The table lists the volume per atom, density and formation energy of 8 crystals that contain tin, as calculated with PBEsol in VASP. No calculation is required for the mean atomic mass, which is determined by the formula.

| crystal | volume per atom (Å³) | mean atomic mass (u) | density (g/cm³) | formation energy (eV/atom) |
|---|---|---|---|---|
| CsNaSnN2 (P-4m2) | 21.501 | 60.52 | 4.7 | 0.268 |
| GeSnS2 (R-3m) | 21.285 | 63.86 | 5.0 | -0.351 |
| Ag3AuSn4 (P2/m) | 22.474 | 124.43 | 9.2 | -0.066 |
| Sn2PbO4 (P4_2/mbc) | 17.698 | 72.66 | 6.8 | -1.167 |
| CaHfCd2Sn4 (P4/mmm) | 23.230 | 114.78 | 8.2 | -0.283 |
| InNi9Sn2 (P-6m2) | 13.598 | 73.37 | 9.0 | 0.316 |
| Ti4GeSn2C (Pm) | 18.233 | 64.19 | 5.8 | -0.103 |
| SrSnSe3 (P6_3/mmc) | 27.305 | 88.65 | 5.4 | -0.811 |

The density ranges from 4.7 g/cm³ for CsNaSnN2 to 9.2 g/cm³ for Ag3AuSn4. Crystals with a higher mean atomic mass tend to have a higher density as well. An exception is formed by SrSnSe3 and Sn2PbO4: the mean atomic mass of SrSnSe3 (88.65 u) is higher than that of Sn2PbO4 (72.66 u), yet its density (5.4 g/cm³) is lower than that of Sn2PbO4 (6.8 g/cm³). SrSnSe3 is the less dense of the two, although its atoms are heavier. This is explained by the room they take up: the volume per atom is 27.305 Å³ for SrSnSe3 against 17.698 Å³ for Sn2PbO4. Since density is the mean atomic mass divided by the volume per atom, the larger volume outweighs the heavier atoms. A close match in the mean atomic mass is found between Sn2PbO4 and InNi9Sn2 (72.66 u and 73.37 u). Their densities, 6.8 g/cm³ and 9.0 g/cm³, are clearly apart.

Such calculations give no indication of whether every one of these crystals can be made, and some of them exist only on paper.